# Films with (110) faces: computed density of states near the Fermi level and work function

Here are 10 films with (110) faces. For each one we give the density of states near the Fermi level and work function, calculated with PBE in VASP 6.6.1. Before these calculations, the structures had been relaxed with PBEsol.

| crystal | crystal structure | film | DOS within 0.2 eV of the Fermi level (states/eV per atom) | work function (eV) |
|---|---|---|---|---|
| RuOsB4(110) | Pmm2 | 9.7 Å | 0.3 | 5.364 |
| CoNiSi2(110) | P4/mmm | 11.8 Å | 0.6 | 4.762 |
| Fe2CoNi(110) | P4/mmm | 8.1 Å | 0.8 | 4.750 |
| TaAlRu2(110) | P4/mmm | 4.4 Å | 0.9 | 4.629 |
| ScVSi4(110) | – | 8 Å, Sc at the surface | 0.7 | 3.841 |
| MgNi(110) | CsCl type | 8.5 Å | 0.5 | 3.816 |
| TiMoN(110) | I4_1md | 7.4 Å | 0.8 | 3.479 |
| Li3Cd(110) | Fm-3m | 9.3 Å | 0.6 | 3.286 |
| NbO(110) | Pm-3m | 4.0 Å | 0.8 | 3.148 |
| Li3Au(110) | Fm-3m | 13.2 Å | 0.3 | 3.128 |

- The work function spans a range from 3.128 eV for Li3Au(110) to 5.364 eV for RuOsB4(110).
- Knowing the work function of a crystal in this table does not tell you much about its density of states near the Fermi level.
- A similar work function does not mean a similar density of states near the Fermi level. NbO(110) and Li3Au(110) show this: 3.148 eV and 3.128 eV for the work function, but 0.8 states/eV per atom and 0.3 states/eV per atom for the density of states near the Fermi level.